The table below lists the band gap, ionisation energy and electron affinity of 12 films with (110) faces. All values were calculated with r2SCAN+D3(BJ) in VASP. The geometries used here come from an earlier relaxation with PBE, not with the method that produced the tabulated values.

```
crystal,crystal structure,film,band gap (eV),ionisation energy (eV),electron affinity (eV)
Li2Te(110),antifluorite,11.5 Å,3.09,5.380,2.287
Ba2S3(110),I4_1md,8.6 Å,2.49,4.296,1.811
AlCuS2(110),I-42d,7.5 Å,2.03,5.665,3.637
SnC(110),zinc blende,"9.0 Å, H-capped",1.97,4.683,2.708
GeSe2(110),I-42d,12.9 Å,1.71,6.402,4.697
InAs(110),–,"9 Å, As at the surface",1.07,5.161,4.092
InSb(110),–,"9 Å, Sb at the surface",0.95,4.791,3.843
In2SbAs(110),–,"9 Å, As at the surface",0.79,4.949,4.160
BAs(110),zinc blende,20.4 Å,0.55,5.261,4.707
Tl2AsP(110),–,"9 Å, P at the surface",0.46,5.095,4.636
TlAs(110),–,"9 Å, As at the surface",0.39,4.884,4.491
ZnO(110),rock salt,10.7 Å,0.28,5.198,4.922
```

- As a rough rule in this set, the larger the band gap, the smaller the electron affinity, with some pairs breaking the pattern.
- Compare GeSe2(110) with In2SbAs(110). The band gap is 1.71 eV for GeSe2(110) and 0.79 eV for In2SbAs(110), so GeSe2(110) has the larger band gap. Even so, its electron affinity is larger: 4.697 eV against 4.160 eV.
- The 5 crystals that contain arsenic have a mean band gap of 0.65 eV. The others average 1.79 eV.
- The largest band gap in the table belongs to Li2Te(110), at 3.09 eV. At the other end, ZnO(110) has the smallest band gap, at 0.28 eV.